For 12 crystals with the wurtzite structure, the table lists lattice parameter a and density. These are calculated values, obtained with MACE-MPA-0 in MACE. Just to be clear, the mean atomic masses are not computed results but are simply derived from the formulae.

| crystal | a (Å) | density (g/cm³) | mean atomic mass (u) |
|---|---|---|---|
| InS | 3.985 | 4.4 | 73.4 |
| WP | 2.998 | 11.2 | 107.4 |
| CdTe | 4.701 | 5.4 | 120.0 |
| WAs | 3.022 | 12.4 | 129.4 |
| NbN | 3.166 | 6.8 | 53.5 |
| GaN | 3.205 | 6.0 | 41.9 |
| ZrC | 3.850 | 5.7 | 51.6 |
| CuI | 4.287 | 5.6 | 95.2 |
| GaAs | 4.054 | 5.1 | 72.3 |
| GaP | 3.895 | 4.0 | 50.3 |
| GaSb | 4.386 | 5.3 | 95.7 |
| TaAs | 3.109 | 11.3 | 127.9 |

If you compare two crystals, the one with the higher density usually has the smaller lattice parameter a. CdTe goes against this: its density is higher than that of GaP (5.4 g/cm³ against 4.0 g/cm³), yet its lattice parameter a is larger (4.701 Å against 3.895 Å).

In GaN 3.205 Å, GaP 3.895 Å, GaAs 4.054 Å, GaSb 4.386 Å, where only one element moves down its group, the lattice parameter a goes up steadily. The lattice parameter a is largest for CdTe, at 4.701 Å, and smallest for WP, at 2.998 Å.